## Calculated lattice parameters c of crystals of space group P3m1 that contain bromine

We calculated the lattice parameters c of 7 crystals of space group P3m1 that contain bromine with SevenNet-l3i5, using SevenNet 0.13.0, and collected the results in the table. The formula alone determines the mean atomic mass, so that column is not a result of the calculations.

| crystal | c (Å) | mean atomic mass (u) |
|---|---|---|
| Cs3BiSbBr9 | 10.0253 | 103 |
| CoHgAsBr | 7.9574 | 104 |
| ZnHgAsBr | 7.4110 | 105 |
| MgHgAsBr | 7.3077 | 95 |
| Mg2PBr | 6.7097 | 40 |
| Li2BrCl | 6.5222 | 32 |
| Cu2BrCl | 6.4512 | 61 |

Among these crystals, Cu2BrCl has the smallest lattice parameter c (6.4512 Å) and Cs3BiSbBr9 the largest (10.0253 Å). In most cases a crystal with a higher mean atomic mass than another also has a larger lattice parameter c. Not every pair follows this. For ZnHgAsBr and Cs3BiSbBr9 the mean atomic mass is 105 u and 103 u, and the lattice parameter c is 7.4110 Å and 10.0253 Å, so ZnHgAsBr has the higher mean atomic mass but the smaller lattice parameter c. Compare Cs3BiSbBr9 and CoHgAsBr: the mean atomic mass is almost equal (103 u against 104 u), while the lattice parameter c is 10.0253 Å against 7.9574 Å.